For 12 films with (11-20) faces that contain antimony, ionisation energy, minimum direct gap and electron affinity were calculated with PBE0@PBE using GPAW. The results are given below. The geometries were taken from a previous relaxation with PBE.

```
crystal              crystal structure                     film  ionisation energy (eV)  minimum direct gap (eV)  electron affinity (eV)
BaSb2O6(11-20)                   P-31m                   10.8 Å                     8.7                    4.629                   4.121
Al8SbAs4P2N(11-20)                   –    8 Å, N at the surface                     6.0                    2.616                   3.397
Al4SbAs2P(11-20)                     –   8 Å, Sb at the surface                     5.9                    2.551                   3.646
Al2GaSb3(11-20)                   P3m1                    8.8 Å                     5.4                    2.347                   3.489
Al2SbAs(11-20)                     R3m                   10.6 Å                     5.7                    2.250                   3.930
Al2SbP(11-20)                      R3m                   16.6 Å                     5.4                    2.183                   3.726
GaAlSb2(11-20)                     R3m                    8.8 Å                     5.3                    2.171                   3.442
InAlSb2(11-20)                     R3m                    9.1 Å                     5.4                    2.130                   3.374
Al5Ga5Sb4As6(11-20)                  –  10 Å, Sb at the surface                     5.3                    1.847                   3.714
Al2InSb3(11-20)                   P3m1                    6.7 Å                     5.5                    1.598                   4.184
BiSb(11-20)                        R3m                    6.7 Å                     5.0                    1.477                   3.947
K2Sn2SbAs(11-20)                  P3m1                    6.5 Å                     3.9                    1.406                   2.469
```

Crystals with a higher ionisation energy tend to have a larger minimum direct gap as well. Compared with GaAlSb2(11-20), Al2InSb3(11-20) has a higher ionisation energy (5.5 eV against 5.3 eV) but a smaller minimum direct gap (1.598 eV against 2.171 eV), contrary to the tendency. Of all entries, BaSb2O6(11-20) shows the largest minimum direct gap (4.629 eV) and K2Sn2SbAs(11-20) the smallest (1.406 eV).